Using LDA in Quantum ESPRESSO, we computed the formation energy, density of states near the Fermi level and Fermi velocity of 11 crystals of space group P-3m1 that contain molybdenum. The table summarizes what came out. The mean atomic mass is listed for reference only. It is taken from the formula and was not calculated.

| crystal | mean atomic mass (u) | formation energy (eV/atom) | DOS within 0.2 eV of the Fermi level (states/eV per atom) | mean Fermi velocity (×10⁵ m/s) |
|---|---|---|---|---|
| ReMoP2 | 86 | -0.44 | 0.444 | 5.5 |
| TaMo2 | 124 | -0.13 | 0.501 | 7.6 |
| TaMoN2 | 76 | -1.11 | 0.384 | 6.3 |
| FeMoP2 | 53 | -0.70 | 0.567 | 3.3 |
| W2Mo | 155 | -0.01 | 0.508 | 8.0 |
| HfMoP2 | 84 | -0.95 | 0.383 | 4.1 |
| RuMo | 99 | 0.12 | 0.873 | 4.5 |
| NbMo2 | 95 | -0.09 | 0.534 | 7.7 |
| WMo2 | 125 | -0.01 | 0.558 | 7.8 |
| TiMoN2 | 43 | -1.43 | 0.260 | 3.7 |
| NbMoN2 | 54 | -1.15 | 0.376 | 6.2 |

Of the crystals listed, RuMo has the highest density of states near the Fermi level (0.873 states/eV per atom) and TiMoN2 has the lowest density of states near the Fermi level (0.260 states/eV per atom). Sorting by density of states near the Fermi level and by formation energy gives broadly similar orders, since crystals with a higher density of states near the Fermi level tend to have a higher formation energy. FeMoP2 and W2Mo go against this tendency. The density of states near the Fermi level of FeMoP2 (0.567 states/eV per atom) is higher than that of W2Mo (0.508 states/eV per atom), yet its formation energy (-0.70 eV/atom) is lower than the formation energy of W2Mo (-0.01 eV/atom). The 3 crystals that contain nitrogen have a mean density of states near the Fermi level of 0.340 states/eV per atom. The others average 0.546 states/eV per atom.